Scope: 19 crystals of space group P1 that contain phosphorus. Quantities: formation energies. Method: PBE, run in Quantum ESPRESSO 7.5. The column for mean atomic mass follows directly from each formula and involves no calculation of the crystal.

```
crystal         formation energy (eV/atom)  mean atomic mass (u)
Al3GaIn2P2N4                        −0.500                  41.5
AlGa2In3AsP5                        −0.336                  61.7
Al3Ga3AsP5                          −0.509                  43.3
Ga4Sb2AsP                           −0.233                  78.5
Ga6AsP4N                            −0.328                  52.6
GaInP6O18                           −2.059                  25.3
TiVP4O14                            −2.338                  22.3
AlGaBiP                             −0.120                  84.2
NaAgBi2P4Se12                       −0.262                  81.0
In5BAs4P2                           −0.063                  78.9
In4As2PN                            −0.047                  81.8
Al2In2SbAs2P                        −0.297                  73.3
Al5GaIn6As2P10                      −0.390                  56.4
AlGaIn2As2P2                        −0.328                  67.3
TaNbP2                              −1.001                  84.0
Al7Sb3AsP3                          −0.384                  51.6
Ni4SbAsP2S4                         −0.309                  51.8
ZnAl2P2I2                           −0.359                  62.2
In4Sb2AsP                           −0.149                 101.1
```

Crystals with a higher formation energy mostly have a higher mean atomic mass as well. Compare Ni4SbAsP2S4 and TaNbP2. The formation energy is −0.309 eV/atom for Ni4SbAsP2S4 and −1.001 eV/atom for TaNbP2, and the mean atomic mass is 51.8 u for Ni4SbAsP2S4 and 84.0 u for TaNbP2. The crystal with the higher formation energy thus has the lower mean atomic mass, against the tendency. The formation energy ranges from −2.338 eV/atom for TiVP4O14 to −0.047 eV/atom for In4As2PN. Averaged over the 12 crystals that contain arsenic, the formation energy is −0.281 eV/atom. Over the remaining crystals it is −0.948 eV/atom.